Calculations with PBE in Quantum ESPRESSO 7.5 gave the volume per atom and minimum direct gap of the 10 crystals of four elements in this table. The mean atomic mass needs no calculation of the crystal. The formula gives it.

```
crystal	structure	volume per atom (Å³)	mean atomic mass (u)	minimum direct gap (eV)
Be2Cd2Te3Se	R3m	27.639	88.1	0.812
LaScAl2O6	Imm2	10.487	33.4	3.748
Sr2InAgO4	P4/mmm	18.096	57.7	1.669
Li2TaNbO6	P4/mmm	12.397	38.4	2.094
Li2HfWS6	R3	19.638	56.9	0.831
ZrHfSiO6	P3m1	10.098	43.8	2.502
LiHf2BiO6	P4/mmm	13.859	66.9	2.539
CsRbGeF6	P3m1	18.918	45.0	5.837
La2ScAl3O9	Cmmm	10.576	36.5	2.426
LiAlW2O8	P2	10.588	44.1	3.172
```

Crystals with a larger volume per atom mostly have a higher mean atomic mass. Li2HfWS6 and LiHf2BiO6 go against it. Although the volume per atom of Li2HfWS6 (19.638 Å³) is larger than that of LiHf2BiO6 (13.859 Å³), its mean atomic mass (56.9 u) is lower than the 66.9 u of LiHf2BiO6. Be2Cd2Te3Se has the largest volume per atom in the table, 27.639 Å³. ZrHfSiO6 has the smallest volume per atom, 10.098 Å³. Split the table: 7 crystals contain oxygen, with a mean volume per atom of 12.300 Å³. The others average 22.065 Å³.